**Calculated lattice parameter a and longitudinal speed of sound for crystals with the Heusler structure**

For 18 crystals with the Heusler structure, I give the lattice parameter a and longitudinal speed of sound below. These are calculated values, obtained with LDA as implemented in GPAW. The column for mean atomic mass is derived from each formula, not computed.

\begin{tabular}{lrrr}
\hline
crystal & mean atomic mass (u) & a (Å) & longitudinal speed of sound (km/s) \\
\hline
LuTiRu2 & 106.24 & 6.2676 & 5.122 \\
TiTaNb2 & 103.66 & 6.4461 & 4.541 \\
HfZnCu2 & 92.74 & 6.0176 & 4.494 \\
HfAlCu2 & 83.14 & 6.0786 & 4.905 \\
Ru2SiGe & 75.71 & 5.8797 & 6.417 \\
TiInCu2 & 72.44 & 6.0888 & 5.150 \\
ScInCu2 & 71.72 & 6.2332 & 5.009 \\
ZrZnCu2 & 70.92 & 6.0531 & 5.085 \\
ScNi2Sn & 70.26 & 6.0990 & 5.387 \\
MgNi2Sb & 65.86 & 6.0171 & 5.091 \\
MgNi2Sn & 65.10 & 6.0125 & 5.248 \\
AlFe2Sn & 64.35 & 5.8607 & 6.332 \\
NbAlCu2 & 61.75 & 5.9855 & 5.572 \\
ScGaCu2 & 60.44 & 6.0314 & 5.203 \\
TiGaNi2 & 58.74 & 5.7557 & 5.903 \\
Ti2MnCr & 50.67 & 5.8674 & 6.179 \\
TiAlCu2 & 50.49 & 5.8988 & 6.203 \\
TiAlNi2 & 48.06 & 5.7694 & 6.659 \\
\hline
\end{tabular}

The longitudinal speed of sound is highest for TiAlNi2 and lowest for HfZnCu2, at 6.659 km/s and 4.494 km/s respectively. Crystals with a higher longitudinal speed of sound mostly have a smaller lattice parameter a, though not in every case. LuTiRu2 and HfZnCu2 do not fit the tendency. With 5.122 km/s against 4.494 km/s, LuTiRu2 has the higher longitudinal speed of sound, while its lattice parameter a of 6.2676 Å is larger than the 6.0176 Å of HfZnCu2. ScNi2Sn compared with MgNi2Sb is a further case. Its longitudinal speed of sound is higher (5.387 km/s vs. 5.091 km/s), and its lattice parameter a is nevertheless larger (6.0990 Å vs. 6.0171 Å). Averaged over the 5 crystals that contain aluminium, the longitudinal speed of sound is 5.934 km/s, against 5.295 km/s for the rest.